Films that contain titanium: density of states near the Fermi level and maximum atomic spin moment

Below are 9 films that contain titanium with their density of states near the Fermi level and maximum atomic spin moment, each calculated with PBE using GPAW.

| crystal | crystal structure | film | DOS within 0.2 eV of the Fermi level (states/eV per atom) | max. spin moment of an atom (μB) |
|---|---|---|---|---|
| TiCrO4(010) | Cmmm | 13.0 Å | 0.32 | 2.142 |
| TiVO4(010) | Cmmm | 9.9 Å | 0.35 | 1.348 |
| TiCo(110) | CsCl type | 12.7 Å | 0.80 | 0.893 |
| TiAgGe(10-10) | P-62m | 17.5 Å | 0.86 | 0.546 |
| ZrTiCoSi2(100) | I-4m2 | 7.6 Å | 0.73 | 0.420 |
| Ti2Nb4C3(10-10) | – | 8 Å, Ti at the surface | 0.88 | 0.338 |
| Ti4PtSi3(001) | – | 10 Å, Pt at the surface | 0.90 | 0.272 |
| Ti3Ag(111) | Cu3Au type | 9.5 Å | 1.68 | 0.255 |
| MgTiCu2(110) | P4/mmm | 4.4 Å | 0.82 | 0.000 |

The maximum atomic spin moment ranges from 0.000 μB for MgTiCu2(110) to 2.142 μB for TiCrO4(010). The maximum atomic spin moment tends to be smaller where the density of states near the Fermi level is higher. Ti2Nb4C3(10-10) runs against this: its density of states near the Fermi level is higher than that of MgTiCu2(110) (0.88 states/eV per atom against 0.82 states/eV per atom), but its maximum atomic spin moment is larger (0.338 μB against 0.000 μB).